Crystals that contain silicon: bulk modulus, minimum optical phonon frequency and Young's modulus

We consider 10 crystals that contain silicon. Their bulk modulus, minimum optical phonon frequency and Young's modulus, given in the table, are results of MACE-MPA-0 calculations carried out in MACE.

```
crystal            bulk modulus (GPa)  min. optical phonon at Γ (cm⁻¹)  Young's modulus (GPa)
FeCoRuSi (F-43m)                241.4                           210.28                 262.26
HfTaNbSi6 (P2)                  211.7                           111.00                 308.96
Nb3WSi8 (Immm)                  200.7                           135.50                 322.20
HfWSi4 (F222)                   186.8                           101.04                 278.65
TiNi2MoSi4 (P2/m)               179.4                            97.62                 158.01
HfWSi4 (Cmmm)                   172.8                           109.27                 292.08
Ti4Ni3PdSi4 (Pm)                161.3                           120.80                 215.75
Hf5Si4N (R-3m)                  141.7                            57.85                 129.52
ZrNiSi2 (Pmc2_1)                136.4                            60.33                 164.50
Si3Ge6Sn (Cm)                    70.7                            66.34                  93.46
```

The Young's modulus ranges from 93.46 GPa for Si3Ge6Sn to 322.20 GPa for Nb3WSi8. A higher bulk modulus is generally accompanied by a higher Young's modulus in this table. One exception is FeCoRuSi. Its bulk modulus of 241.4 GPa exceeds the 200.7 GPa of Nb3WSi8, while its Young's modulus, at 262.26 GPa, is lower than that of Nb3WSi8, at 322.20 GPa. TiNi2MoSi4 and Ti4Ni3PdSi4 provide another counterexample. With 179.4 GPa against 161.3 GPa, TiNi2MoSi4 has the higher bulk modulus of the two, but its Young's modulus, 158.01 GPa, is lower than the value of 215.75 GPa for Ti4Ni3PdSi4. The mean Young's modulus is 297.64 GPa among the 3 crystals that contain tungsten and 190.35 GPa among the rest.